Refractive index, Debye temperature and minimum direct gap across crystals that contain silicon

I ran PBEsol calculations in VASP 6.6.1 on 8 crystals that contain silicon, and the table below collects their refractive index, Debye temperature and minimum direct gap.

\begin{tabular}{lrrr}
\hline
crystal & long-wavelength refractive index & elastic Debye temperature (K) & minimum direct gap (eV) \\
\hline
TiSiO4 (Pmc2\_1) & 1.654 & 404.43 & 3.7 \\
SiO2 (P4\_12\_12) & 1.501 & 545.52 & 5.6 \\
SiGeSn2O8 (Immm) & 2.084 & 652.72 & 1.4 \\
HfSi2GeO8 (P-1) & 2.047 & 746.47 & 2.7 \\
Si2SnC3 (P6\_3mc) & 2.828 & 754.61 & 2.4 \\
Si3Ge3N8 (C2) & 2.279 & 772.23 & 3.0 \\
TiSi4GeN8 (F-43m) & 2.611 & 972.72 & 3.1 \\
TiSi5N8 (F-43m) & 2.573 & 1062.32 & 3.2 \\
\hline
\end{tabular}

The Debye temperature is highest for TiSi5N8 and lowest for TiSiO4, at 1062.32 K and 404.43 K respectively. I see a tendency for a higher Debye temperature to go with a higher refractive index. It is not without exceptions.

TiSi5N8 and Si2SnC3 do not fit the tendency. With 1062.32 K against 754.61 K, TiSi5N8 has the higher Debye temperature, while its refractive index of 2.573 is lower than the 2.828 of Si2SnC3. I note that HfSi2GeO8 and Si2SnC3 are close in Debye temperature, 746.47 K versus 754.61 K, yet far apart in refractive index, 2.047 versus 2.828. Averaged over the 3 crystals that contain nitrogen, the Debye temperature is 935.76 K, against 620.75 K for the rest.